A table of distance to the site's neighbours and density of states near the Fermi level for point defects in crystals that contain cobalt

The table lists the distance to the site's neighbours and density of states near the Fermi level of 14 point defects in crystals that contain cobalt. All values were calculated with PBEsol in the unnamed plane-wave code.

```json
[
  {"crystal": "Co2NiSi6", "crystal structure": "P-3m1", "defect": "As-doped, cell of 36 atoms", "mean distance to neighbours (Å)": 2.339, "DOS within 0.4 eV of the Fermi level (states/eV per atom)": 0.24},
  {"crystal": "CoNi3Si2Ge2", "crystal structure": "Pm", "defect": "12.5% Ga", "mean distance to neighbours (Å)": 2.398, "DOS within 0.4 eV of the Fermi level (states/eV per atom)": 0.31},
  {"crystal": "CoNiSi2", "crystal structure": "Pmc2_1", "defect": "Ga-doped, cell of 32 atoms", "mean distance to neighbours (Å)": 2.468, "DOS within 0.4 eV of the Fermi level (states/eV per atom)": 0.37},
  {"crystal": "Al2Co3GeO8", "crystal structure": "Imm2", "defect": "Ni-doped, cell of 28 atoms", "mean distance to neighbours (Å)": 2.015, "DOS within 0.4 eV of the Fermi level (states/eV per atom)": 0.39},
  {"crystal": "ThCoSi3", "crystal structure": "I4mm", "defect": "Ga-doped, cell of 25 atoms", "mean distance to neighbours (Å)": 2.343, "DOS within 0.4 eV of the Fermi level (states/eV per atom)": 0.40},
  {"crystal": "HfCo4Ge6", "crystal structure": "I-42m", "defect": "Zn-doped, cell of 33 atoms", "mean distance to neighbours (Å)": 2.404, "DOS within 0.4 eV of the Fermi level (states/eV per atom)": 0.51},
  {"crystal": "Sc5Co4Ni", "crystal structure": "P4/mmm", "defect": "Fe-doped, cell of 40 atoms", "mean distance to neighbours (Å)": 2.655, "DOS within 0.4 eV of the Fermi level (states/eV per atom)": 0.59},
  {"crystal": "Fe8Co3Ni", "crystal structure": "Pm-3m", "defect": "In-doped, cell of 24 atoms", "mean distance to neighbours (Å)": 2.476, "DOS within 0.4 eV of the Fermi level (states/eV per atom)": 0.87},
  {"crystal": "TiCo3Rh3Mo", "crystal structure": "P4mm", "defect": "Ru-doped, cell of 32 atoms", "mean distance to neighbours (Å)": 2.606, "DOS within 0.4 eV of the Fermi level (states/eV per atom)": 0.87},
  {"crystal": "Co3Mo", "crystal structure": "P6_3/mmc", "defect": "W-doped, cell of 24 atoms", "mean distance to neighbours (Å)": 2.518, "DOS within 0.4 eV of the Fermi level (states/eV per atom)": 0.89},
  {"crystal": "Co7Cu3", "crystal structure": "Amm2", "defect": "7.14% Ni", "mean distance to neighbours (Å)": 2.479, "DOS within 0.4 eV of the Fermi level (states/eV per atom)": 0.92},
  {"crystal": "Fe2Co3Ni3", "crystal structure": "P-4m2", "defect": "Mo-doped, cell of 32 atoms", "mean distance to neighbours (Å)": 2.494, "DOS within 0.4 eV of the Fermi level (states/eV per atom)": 0.92},
  {"crystal": "Co3NiB2", "crystal structure": "Cmmm", "defect": "5.56% Pt", "mean distance to neighbours (Å)": 2.507, "DOS within 0.4 eV of the Fermi level (states/eV per atom)": 0.98},
  {"crystal": "Co", "crystal structure": "hcp", "defect": "6.25% Ge", "mean distance to neighbours (Å)": 2.486, "DOS within 0.4 eV of the Fermi level (states/eV per atom)": 1.01}
]
```

Fe-doped Sc5Co4Ni has the largest distance to the site's neighbours, 2.655 Å. Ni-doped Al2Co3GeO8 has the smallest distance to the site's neighbours, 2.015 Å. Density of states near the Fermi level and distance to the site's neighbours mostly rise together. A higher density of states near the Fermi level usually comes with a larger distance to the site's neighbours. Compare Co with 6.25% Ge with Fe-doped Sc5Co4Ni. The density of states near the Fermi level of Co with 6.25% Ge is higher, at 1.01 states/eV per atom against 0.59 states/eV per atom. But its distance to the site's neighbours is smaller, at 2.486 Å against 2.655 Å. On average, the distance to the site's neighbours is 2.272 Å for the 3 crystals that contain germanium. For the rest, it is 2.488 Å.